## Calculated elastic constant C33, formation energy, Young's modulus and elastic constant C11 for crystals of two elements

We calculated elastic constant C33, formation energy, Young's modulus and elastic constant C11 for 9 crystals of two elements with r2SCAN, running the unnamed code. The values follow.

| crystal | structure | C33 (GPa) | formation energy (eV/atom) | Young's modulus (GPa) | C11 (GPa) |
|---|---|---|---|---|---|
| GeO2 | P4_12_12 | 43.2 | -1.746 | 55 | 49 |
| BaCl2 | P-62m | 53.2 | -2.946 | 42 | 59 |
| VAu3 | P4/mmm | 189.9 | -0.137 | 108 | 184 |
| AuSi | NiAs type | 231.7 | 0.212 | 57 | 150 |
| AlAu | R-3m | 240.5 | -0.281 | 56 | 110 |
| CuPt8 | I4/mmm | 335.5 | -0.061 | 216 | 375 |
| NiIr3 | P4/mmm | 453.7 | 0.029 | 487 | 624 |
| NbSi2 | P6_222 | 469.4 | -0.538 | 358 | 368 |
| ReW3 | P4_2/mmc | 611.3 | 0.133 | 367 | 602 |

- AuSi has the highest formation energy in the table, 0.212 eV/atom. The lowest belongs to BaCl2, with -2.946 eV/atom.
- Crystals with a higher elastic constant C11 mostly have a higher formation energy as well.
- CuPt8 and AuSi go against this tendency. The elastic constant C11 of CuPt8 is 375 GPa and that of AuSi is 150 GPa, but the formation energy of CuPt8, -0.061 eV/atom, is lower than that of AuSi, 0.212 eV/atom.